Band gap and electron affinity for a set of films with (010) faces that contain oxygen

The values in the table below are the band gap and electron affinity of 17 films with (010) faces that contain oxygen, calculated with r2SCAN using GPAW.

```
crystal         crystal structure    film  band gap (eV)  electron affinity (eV)
Au2O3(010)                   Fdd2   9.6 Å           0.43                     6.3
TiGeO4(010)                  Cmmm   6.4 Å           2.21                     6.0
ZrHfTi2O8(010)               Imm2  10.1 Å           2.17                     5.2
AlAgO2(010)                Pna2_1   6.9 Å           1.30                     4.7
TaAsO(010)                 P2_1/c   5.6 Å           0.30                     4.6
Nb2O5(010)                   Pmmn  19.5 Å           1.62                     4.5
TiO2(010)                    Pbcn  11.2 Å           3.01                     4.4
MgZn2O3(010)                 Imm2  19.4 Å           2.04                     4.2
SiO2(010)                      Cc  13.1 Å           2.42                     4.2
HfTiO4(010)              P2_12_12   7.6 Å           2.99                     3.8
ZrTiO4(010)                P2_1/m   7.7 Å           4.24                     3.5
ZrHfO4(010)                    Pc  15.1 Å           3.99                     3.4
Ca2PbO4(010)                 Pbam   9.7 Å           2.10                     3.2
YNbO4(010)                   Imm2  13.2 Å           4.23                     2.7
Y2Si2O7(010)               P2_1/c  10.8 Å           4.78                     1.9
HfO2(010)                  P2_1/c   7.7 Å           2.36                     1.5
SrSO3(010)                 P2_1/m   5.3 Å           4.72                     1.3
```

The band gap ranges from 0.30 eV for TaAsO(010) up to 4.78 eV for Y2Si2O7(010). The electron affinity and the band gap broadly run against each other here, so that a larger electron affinity usually comes with a smaller band gap. Not every pair fits, though. TiO2(010) has an electron affinity of 4.4 eV and Ca2PbO4(010) one of 3.2 eV, so TiO2(010) is the one with the larger electron affinity, and still its band gap of 3.01 eV is larger than the 2.10 eV of Ca2PbO4(010).